### Computed maximum zone-centre phonon frequency without LO shift, basal-plane lattice thermal conductivity at 300 K and elastic constant C12 for crystals of two elements

This table collects PET-OMat-S+D3(BJ) results for the maximum zone-centre phonon frequency without LO shift, basal-plane lattice thermal conductivity at 300 K and elastic constant C12 of 7 crystals of two elements. I performed the calculations with UPET.

| crystal | max. phonon at Γ, no LO shift (cm⁻¹) | basal-plane lattice thermal conductivity at 300 K (W/(m K)) | C12 (GPa) |
|---|---|---|---|
| WS2 (P6_3/mmc) | 435.93 | 189.60 | 46.2 |
| WSe2 (P6_3/mmc) | 305.17 | 50.42 | 42.7 |
| MoSe2 (P6_3/mmc) | 348.67 | 43.03 | 47.5 |
| SnO2 (rutile) | 724.42 | 31.33 | 313.1 |
| HfS2 (CdI2 type) | 334.29 | 15.27 | 29.7 |
| InSe (P-6m2) | 220.89 | 9.63 | 23.5 |
| InSe (R3m) | 221.21 | 9.30 | 22.1 |

In general, the elastic constant C12 is higher where the maximum zone-centre phonon frequency without LO shift is higher, although the trend is not strict. Compare WS2 and MoSe2. The maximum zone-centre phonon frequency without LO shift of WS2 is higher (435.93 cm⁻¹ against 348.67 cm⁻¹), but its elastic constant C12 is lower (46.2 GPa against 47.5 GPa), contrary to the tendency. Among the crystals, 4 contain selenium. Their mean maximum zone-centre phonon frequency without LO shift is 273.99 cm⁻¹, compared with 498.21 cm⁻¹ for the others. SnO2 shows the highest maximum zone-centre phonon frequency without LO shift in the table, 724.42 cm⁻¹, while InSe (P-6m2) shows the lowest, 220.89 cm⁻¹.